For 8 crystals of four elements, MACE-MPA-0 calculations in MACE yield the volume per atom, minimum optical phonon frequency, elastic constant C11 and elastic constant C12 shown in the table.

```
crystal	structure	volume per atom (Å³)	min. optical phonon at Γ (cm⁻¹)	C11 (GPa)	C12 (GPa)
HfW5CN5	P3m1	10.402	54.54	598	309.84
Ti2Pt2SiGe	R3m	17.544	81.11	249	131.57
MgTi6AlC2	P4/mmm	14.773	135.02	239	79.36
Al2GaBN4	P3m1	9.722	119.70	231	239.51
InCoAgPd3	P3m1	16.142	71.14	195	108.28
Ba2MoPbO6	P4/mmm	15.986	-67.64	186	63.21
CoCuRePb	F-43m	15.054	41.76	164	179.05
Mg3Cd2Se2S3	R3m	26.030	31.88	73	42.30
```

A larger volume per atom usually goes with a lower elastic constant C12 in this set. Ti2Pt2SiGe and MgTi6AlC2 go the other way. Ti2Pt2SiGe has the larger volume per atom, 17.544 Å³ against 14.773 Å³, and still its elastic constant C12 is higher, 131.57 GPa against 79.36 GPa. The phonon table reports each imaginary frequency with a minus sign. This signals that the structure, in this form, is not stable.